Computed Debye temperature, minimum optical phonon frequency and elastic constant C11 of crystals that contain carbon

For 15 crystals that contain carbon, the Debye temperature, minimum optical phonon frequency and elastic constant C11 were computed at the PET-MAD-S 1.6 level with UPET. The values are given in the table.

```
crystal	structure	elastic Debye temperature (K)	min. optical phonon at Γ (cm⁻¹)	C11 (GPa)
BaCd2TeC	P3m1	226	65.20	77.6
Sn5C3	P-43m	306	76.33	127.1
Ga13C2	R-3m	324	72.99	120.5
Ga2InAg3C3	P-62m	350	44.83	207.6
Ta6CN2	P312	393	101.11	382.5
Si5Ge5Sn2C2	R3m	395	38.93	142.3
VWCS	R3m	396	174.68	240.0
Zr2RuC	P6_3/mmc	444	56.81	304.1
TiWSiC	R3m	470	175.93	297.2
Hf2NbC2N	I4mm	548	109.57	472.4
TaSiC2	R-3m	570	142.34	453.1
TiMoCN	R3m	660	155.95	425.4
NbVBC	P3m1	777	245.29	469.7
Cr2CO	P-6m2	837	213.28	443.8
Al2CS	R-3m	842	106.93	338.9
```

The extremes of the elastic constant C11 were 472.4 GPa for Hf2NbC2N and 77.6 GPa for BaCd2TeC. A higher elastic constant C11 was, as a rule, accompanied by a higher Debye temperature.

Against this tendency, the elastic constant C11 of Hf2NbC2N (472.4 GPa) exceeded that of Al2CS (338.9 GPa), while the Debye temperature of Hf2NbC2N, at 548 K, was lower than that of Al2CS, at 842 K. The mean elastic constant C11 was 426.8 GPa among the 3 crystals that contain nitrogen and 268.5 GPa among the others.